### Fermi velocity, density and net spin moment per atom in a set of crystals of space group Immm

For 9 crystals of space group Immm we calculated the Fermi velocity, density and net spin moment per atom with PBEsol, using VASP, and the results are collected in the following table.

```
crystal	mean Fermi velocity (×10⁵ m/s)	density (g/cm³)	net moment per atom (μB)
Ni2Au	2.218	13.8	0.3
Ni2Pd	2.471	10.4	0.5
CoRu3	2.793	11.7	0.3
MnFe2Co	2.831	8.6	1.9
Co2Pd	2.906	10.4	1.3
Ag2Mo	3.016	10.7	0.2
Fe2Pd	3.239	9.5	2.0
Fe3Pd	3.292	9.2	2.1
Fe3Co	3.920	8.5	2.3
```

Crystals with a higher Fermi velocity mostly have a lower density. The tendency does not hold everywhere. Compare Ag2Mo and MnFe2Co: the Fermi velocity is 3.016 ×10⁵ m/s for Ag2Mo and 2.831 ×10⁵ m/s for MnFe2Co, while the density is 10.7 g/cm³ for Ag2Mo and 8.6 g/cm³ for MnFe2Co, so the density of Ag2Mo is higher.